## Calculated elastic constant C12, Debye temperature and band gap of crystals that contain oxygen

Listed are 8 crystals that contain oxygen with their elastic constant C12, Debye temperature and band gap, as calculated with PBEsol in the unnamed code.

```
crystal              C12 (GPa)  elastic Debye temperature (K)  band gap (eV)
BaPbO2 (R-3m)               24                            180           0.00
LaAg2BiSe2O2 (P4mm)         65                            245           0.46
MgMoO4 (I4_1/a)             71                            267           2.39
La2ReO5 (P4/n)             115                            370           0.80
Lu3AlO6 (R-3)              107                            427           4.27
Hf2Sb2O7 (Fd-3m)           106                            433           2.16
TiZn4SiO8 (F-43m)          158                            515           2.52
Ti2O3 (R-3c)               182                            674           0.00
```

Ti2O3 has the highest elastic constant C12 in the table, at 182 GPa, and BaPbO2 the lowest, at 24 GPa. Debye temperature and elastic constant C12 tend to rise together, a higher Debye temperature mostly going with a higher elastic constant C12. Hf2Sb2O7 departs from this: its Debye temperature is higher than that of La2ReO5 (433 K against 370 K), yet its elastic constant C12 is lower (106 GPa against 115 GPa).